Calculations with r2SCAN+rVV10 in the unnamed plane-wave code gave net spin moment per atom and density of states near the Fermi level for 7 films with (110) faces, as tabulated below. Crystal structures were relaxed beforehand with PBE.

```
crystal          crystal structure    film  net moment per atom (μB)  DOS within 0.2 eV of the Fermi level (states/eV per atom)
TiZn2Ni2Au(110)               P4mm   8.4 Å                      0.05                                                      0.577
Al2CoRh(110)                P4/mmm   6.2 Å                      0.17                                                      0.355
ScTaCo2(110)                P4/mmm  10.9 Å                      0.33                                                      0.587
Co2PdPt(110)                  Pmmm   6.5 Å                      1.25                                                      0.898
Co(110)                        fcc   3.7 Å                      1.94                                                      1.098
MnFeNi(110)                   I4mm   6.9 Å                      2.45                                                      0.666
Fe4Ni(110)                    I4/m  13.5 Å                      2.48                                                      0.760
```

Of all entries, Co(110) shows the highest density of states near the Fermi level and Al2CoRh(110) the lowest: 1.098 states/eV per atom against 0.355 states/eV per atom. In most pairs of crystals, the one with the higher density of states near the Fermi level also has the larger net spin moment per atom. Co2PdPt(110) and MnFeNi(110) run against this tendency. Co2PdPt(110) has the higher density of states near the Fermi level, 0.898 states/eV per atom against 0.666 states/eV per atom, yet its net spin moment per atom is smaller: 1.25 μB against 2.45 μB.